This table holds calculated values for 6 crystals that contain antimony. It gives their volume per atom and lattice thermal conductivity at 300 K. PBEsol in VASP 6.6.1 was used. The column for mean atomic mass follows directly from each formula.

```
crystal      structure  volume per atom (Å³)  lattice thermal conductivity at 300 K (W/(m K))  mean atomic mass (u)
NaBeSb        P6_3/mmc                  22.7                                                7                  51.3
AlIn4Sb5           R3m                  33.5                                                9                 109.5
AlGa2In2Sb5        R3m                  31.2                                               10                 100.5
Ga3B2Sb5           R3m                  24.1                                               17                  84.0
Al3InSb2As2      P-4m2                  27.3                                               20                  73.6
Al3Sb2P           Imm2                  26.0                                               29                  59.2
```

The volume per atom and the mean atomic mass tend to rise together. A larger volume per atom mostly goes with a higher mean atomic mass. The tendency does not hold for Al3InSb2As2 and Ga3B2Sb5. The volume per atom of Al3InSb2As2 is larger (27.3 Å³, against 24.1 Å³ for Ga3B2Sb5). Its mean atomic mass is lower (73.6 u, against 84.0 u). The volume per atom ranges from 22.7 Å³ for NaBeSb to 33.5 Å³ for AlIn4Sb5.